### Density of states near the Fermi level and work function of films with (10-11) faces, a worked exercise

We begin with a table of 6 films with (10-11) faces, giving the density of states near the Fermi level and work function of each as calculated with AM05 in the program SIESTA.

| crystal | crystal structure | film | DOS within 0.2 eV of the Fermi level (states/eV per atom) | work function (eV) |
|---|---|---|---|---|
| Ba2N(10-11) | R-3m | 6.7 Å | 0.412 | 0.07 |
| Li3In2(10-11) | R-3m | 7.8 Å | 0.422 | 2.78 |
| Ga2Ni7S6(10-11) | – | 12 Å, Ga at the surface | 0.455 | 4.14 |
| Ni3S2(10-11) | – | 12 Å, Ni at the surface | 0.503 | 4.30 |
| Al2Ni7S6(10-11) | – | 12 Å, Al at the surface | 0.518 | 4.99 |
| Al3Ni2(10-11) | R-3m | 9.5 Å | 0.593 | 4.09 |

- The highest density of states near the Fermi level in the table belongs to Al3Ni2(10-11), at 0.593 states/eV per atom, and the lowest to Ba2N(10-11), at 0.412 states/eV per atom.
- The work function and the density of states near the Fermi level broadly rise together: the crystals with a larger work function are, for the most part, those with a higher density of states near the Fermi level.
- Compare Ni3S2(10-11) with Al3Ni2(10-11): Ni3S2(10-11) has the larger work function, 4.30 eV as against 4.09 eV, and yet its density of states near the Fermi level (0.503 states/eV per atom) is lower than that of Al3Ni2(10-11) (0.593 states/eV per atom).
- Although Ga2Ni7S6(10-11) and Al3Ni2(10-11) share practically the same work function (4.14 eV, 4.09 eV), their densities of states near the Fermi level of 0.455 states/eV per atom and 0.593 states/eV per atom are clearly apart.